The orbital moment of the most magnetic element and mean nearest-neighbour distance given here for 10 crystals of the Cu3Au type are results of PBEsol calculations run in GPAW.

```
crystal,orbital moment of the most magnetic element (μB),mean nearest-neighbour distance (Å)
MnNi3,0.027,2.48
AlCo3,0.097,2.50
Mn3Ga,0.015,2.54
Mn3Ge,0.023,2.55
Ni3Pt,0.024,2.55
NbFe3,0.050,2.57
TaFe3,0.059,2.57
CrRh3,-0.011,2.65
MnIr3,0.121,2.67
CoPt3,0.059,2.71
```

In this set, the orbital moment of the most magnetic element does not follow the mean nearest-neighbour distance in any clear way. The orbital moment of the most magnetic element ranges from -0.011 μB for CrRh3 to 0.121 μB for MnIr3.